Calculated minimum direct gap and volume per atom for crystals that contain oxygen

The table below lists minimum direct gap and volume per atom for 9 crystals that contain oxygen, all calculated with PBEsol in VASP 6.6.1.

\begin{tabular}{lrr}
\hline
crystal & minimum direct gap (eV) & volume per atom (Å³) \\
\hline
TiGeO4 (Pmmm) & 1.37 & 9.93 \\
Sc3AlO6 (R32) & 4.25 & 10.79 \\
Cd2SiO4 (Pbam) & 1.01 & 10.85 \\
Y4SiO8 (C2/m) & 3.59 & 13.45 \\
SrHf2PbO6 (Amm2) & 3.53 & 13.70 \\
La3NbO7 (Cmcm) & 3.03 & 14.60 \\
BaZrP2O8 (P-3m1) & 4.03 & 15.07 \\
Ti3SiO8 (Pm) & 2.89 & 15.38 \\
Ba2SrTeO6 (R-3) & 3.59 & 15.72 \\
\hline
\end{tabular}

Sc3AlO6 comes out on top for minimum direct gap with 4.25 eV, while Cd2SiO4 sits at the bottom with 1.01 eV. Knowing the minimum direct gap of a crystal here tells you little about its volume per atom.